The 10 point defects in crystals that contain tin in the table below were treated with PBEsol in the unnamed plane-wave code, and their calculated maximum atomic spin moment and change in volume per atom are listed.

| crystal | crystal structure | defect | max. spin moment of an atom (μB) | change in volume (%) |
|---|---|---|---|---|
| Si2Ge3Sn | P3m1 | Fe-doped, cell of 24 atoms | 1.814 | -4.02 |
| ZnAg2SnS4 | I-42m | V-doped, cell of 32 atoms | 0.905 | -2.14 |
| Cu2ZnSnSe4 | I-4 | Re-doped, cell of 40 atoms | 0.546 | -1.35 |
| Si7Ge2SnC6 | Pm | Fe-doped, cell of 32 atoms | 1.986 | -0.66 |
| Au5Sn | R32 | Mn-doped, cell of 24 atoms | 4.095 | -0.48 |
| MnPtSn | half-Heusler | 12.5% Ir | 3.615 | -0.26 |
| CdSnO3 | R-3 | N-doped, cell of 40 atoms | 0.620 | 0.33 |
| BaZr2SnO6 | Pmm2 | Bi-doped, cell of 40 atoms | 0.145 | 0.47 |
| HfSnO4 | Pmma | 6.25% N | 0.637 | 0.67 |
| Sr2RuSnO6 | I4/m | Pb-doped, cell of 40 atoms | 1.051 | 2.04 |

Within this set, the change in volume per atom does not vary with the maximum atomic spin moment in any systematic way.